Unnamed-code calculations with PBE+U gave the volume per atom and minimum direct gap of the 12 crystals that contain germanium tabulated below. Mean atomic mass is derived from composition and is not a calculated result.

| crystal | volume per atom (Å³) | mean atomic mass (u) | minimum direct gap (eV) |
|---|---|---|---|
| HfGeO4 (F-43m) | 25.8 | 52.5 | 4.5 |
| HfGeO4 (P-4m2) | 10.9 | 52.5 | 1.0 |
| HfGeO4 (P-42_1m) | 11.3 | 52.5 | 2.3 |
| GeSnO4 (F-43m) | 25.2 | 42.6 | 1.8 |
| ZrGeO4 (Cmmm) | 11.5 | 38.0 | 1.3 |
| Li2WGeO6 (P4/m) | 10.4 | 36.6 | 2.1 |
| Zr2SiGeO8 (Cmm2) | 10.9 | 34.3 | 2.5 |
| TiGeO4 (F-43m) | 23.2 | 30.7 | 4.4 |
| TiGeO4 (Cmmm) | 10.3 | 30.7 | 1.5 |
| Ti3GeO8 (P4/mmm) | 9.5 | 28.7 | 0.6 |
| Si2GeO6 (C222) | 14.9 | 25.0 | 4.5 |
| Si3GeO8 (P4/mmm) | 8.3 | 23.7 | 0.9 |

Crystals with a larger minimum direct gap mostly have a larger volume per atom. The tendency fails for Li2WGeO6 compared with ZrGeO4: minimum direct gap 2.1 eV against 1.3 eV, yet volume per atom 10.4 Å³ against 11.5 Å³, so its volume per atom is smaller despite its larger minimum direct gap.